### Screening of films that contain tin by minimum direct gap and electron affinity

This table brings together the minimum direct gap and electron affinity of 9 films that contain tin. The numbers come from calculations with WC in GPAW. All calculations start from structures relaxed earlier with r2SCAN.

```
crystal          crystal structure              film  minimum direct gap (eV)  electron affinity (eV)
Sn3Te2Se(11-20)              P-3m1             8.7 Å                      0.7                    3.80
Rb2SnBr6(111)                Fm-3m            12.3 Å                      1.4                    4.81
GeSnTeSe(11-20)                R3m             4.2 Å                      1.3                    3.88
Si4GeSn(010)                  Imm2  12.0 Å, H-capped                      0.4                    3.70
ZnSnAs2(110)                 I-42d             4.1 Å                      1.2                    4.25
SnSiO4(010)               P2_12_12             4.9 Å                      3.0                    4.94
Sr2TiSnO6(100)                I4/m            11.2 Å                      2.7                    3.67
Si3GeSn2(11-20)               P3m1   8.2 Å, H-capped                      1.0                    3.39
TiSnS4(110)                   Imma             5.0 Å                      0.9                    5.18
```

The electron affinity spans from 3.39 eV for Si3GeSn2(11-20) up to 5.18 eV for TiSnS4(110). We see no clear connection between the minimum direct gap and the electron affinity across these crystals. The 3 crystals that contain germanium have a mean electron affinity of 3.66 eV, compared with 4.44 eV for the rest.